# Computed density and formation energy of crystals that contain copper

We report the density and formation energy of 8 crystals that contain copper. Each value was calculated with MACE-MPA-0, as implemented in MACE.

```
crystal    structure  density (g/cm³)  formation energy (eV/atom)
GaCoCu2      Heusler             8.62                        0.05
AlCu2Ag         P4mm             7.75                       -0.07
Hf2InCuO6         R3             8.20                       -2.61
MgCu2SnS4      P-3m1             3.49                       -0.42
NiCu            Cmmm             8.85                        0.07
Co5Cu          P-3m1             8.96                        0.04
MgCd3Cu8       P-4m2             8.12                       -0.04
TiAlCu          P3m1             5.08                       -0.06
```

- Where the density is higher, the formation energy is usually higher too.
- Compared with TiAlCu, Hf2InCuO6 has a higher density (8.20 g/cm³ against 5.08 g/cm³) but a lower formation energy (-2.61 eV/atom against -0.06 eV/atom), contrary to the trend.
- Hf2InCuO6 and MgCd3Cu8 are close in density (8.20 g/cm³ versus 8.12 g/cm³) but differ clearly in formation energy (-2.61 eV/atom versus -0.04 eV/atom).
- The density is highest for Co5Cu (8.96 g/cm³) and lowest for MgCu2SnS4 (3.49 g/cm³).